Table of effective electron mass and minimum optical phonon frequency for a set of crystals of space group C2/m

This table brings together the effective electron mass and minimum optical phonon frequency of 14 crystals of space group C2/m. The numbers come from calculations with PBEsol in the unnamed plane-wave code.

```
crystal,electron mass (mₑ),min. optical phonon at Γ (cm⁻¹)
MgP2O6,0.467,-245.5
Li3Ag5O4,0.905,-189.2
Sc3Al2InN6,0.266,-144.7
GeSe4C,0.176,-104.6
HfTiO4,2.100,35.2
HfCu2Se3,0.882,40.5
K2BiSbTe4,0.137,44.8
GaIn2Cu3O6,0.480,56.3
ScGa2Cu3O6,0.581,62.3
Mg2CdHg3O6,0.420,64.6
ZrGeO4,0.581,86.6
Y2Sc2InN5,0.354,95.6
MgZn4O5,0.216,122.2
Sc4InN5,0.411,128.3
```

In this table, the minimum optical phonon frequency and the effective electron mass show no clear relation to each other. HfTiO4 stands out with the largest effective electron mass in the table (2.100 mₑ), and K2BiSbTe4 has the smallest effective electron mass (0.137 mₑ).

A word on reading the phonon frequencies below: any negative entry is really an imaginary frequency, and it shows that the structure is not stable in this form.